The mean nearest-neighbour distance and density tabulated here were calculated for 17 crystals of space group Pmm2 that contain tin. The calculations used GFN1-xTB and were run in tblite. Of the quantities tabulated, only the mean atomic mass is obtained from the formula rather than calculated.

```
crystal,mean nearest-neighbour distance (Å),density (g/cm³),mean atomic mass (u)
Ge5Sn7,2.627,5.655,100
Ge5Sn3,2.545,5.509,90
Ge11Sn5,2.503,5.436,87
Si3Sn4Pb,2.610,5.369,96
SiGeSn2,2.540,5.081,85
Si2Ge3Sn3,2.544,4.885,79
Si4Sn3C,2.259,4.716,60
SiGeSn,2.518,4.674,73
Si5Ge2Sn5,2.530,4.598,73
Si3SnC4,1.925,4.456,31
Si4GeSn3,2.477,4.378,68
Si2GeSn,2.464,4.166,62
Si5Sn3,2.478,4.046,62
Si5Ge6Sn,2.465,4.043,58
Si4Ge3Sn,2.460,3.887,56
Si6SnC5,1.999,3.732,29
Si7Sn,2.424,2.852,39
```

At 2.627 Å, the mean nearest-neighbour distance of Ge5Sn7 exceeds that of every other entry, and at 1.925 Å, the mean nearest-neighbour distance of Si3SnC4 is below all the rest. As a rule, though not without exceptions, the crystals with a larger mean nearest-neighbour distance are also those with a higher mean atomic mass. Si2Ge3Sn3 and Ge11Sn5 illustrate an exception: the mean nearest-neighbour distance of Si2Ge3Sn3 (2.544 Å) is larger than that of Ge11Sn5 (2.503 Å), but the mean atomic mass of Si2Ge3Sn3 (79 u) is lower than that of Ge11Sn5 (87 u). Likewise, Si4Ge3Sn has a larger mean nearest-neighbour distance than Si4Sn3C (2.460 Å and 2.259 Å respectively), whereas its mean atomic mass, at 56 u, is lower than that of Si4Sn3C, at 60 u.